Table of elastic constant C44 and bulk modulus for crystals of two elements

I ran GFN1-xTB calculations in tblite for 12 crystals of two elements, and the table collects the resulting elastic constant C44 and bulk modulus.

```
crystal          C44 (GPa)  bulk modulus (GPa)
Si3Sn5 (R3m)          17.2                  62
GeSn4 (R-3m)          17.0                  60
TiN (rock salt)      101.5                 234
Ge3C (P6_3mc)         36.3                  93
V2C (Fd-3m)           46.9                 126
Ge7Sn5 (R3)           20.6                  67
AlAs (wurtzite)       22.1                  67
Si3Sn7 (R3m)          17.8                  61
Rh7Sn (Fm-3m)        131.2                 213
TiRh7 (Fm-3m)        123.5                 181
GeSn (P-3m1)          16.6                  55
TiC (rock salt)      139.1                 273
```

The bulk modulus and the elastic constant C44 broadly move together here. A higher bulk modulus usually means a higher elastic constant C44, though not in every case. An example that does not fit is Si3Sn5 against Si3Sn7: 62 GPa against 61 GPa in bulk modulus, but 17.2 GPa against 17.8 GPa in elastic constant C44, so the elastic constant C44 of Si3Sn5 is lower. The mean elastic constant C44 is 121.4 GPa for the 3 crystals that contain titanium and 36.2 GPa for all the others. Looking at the elastic constant C44, the range runs from 16.6 GPa for GeSn up to 139.1 GPa for TiC.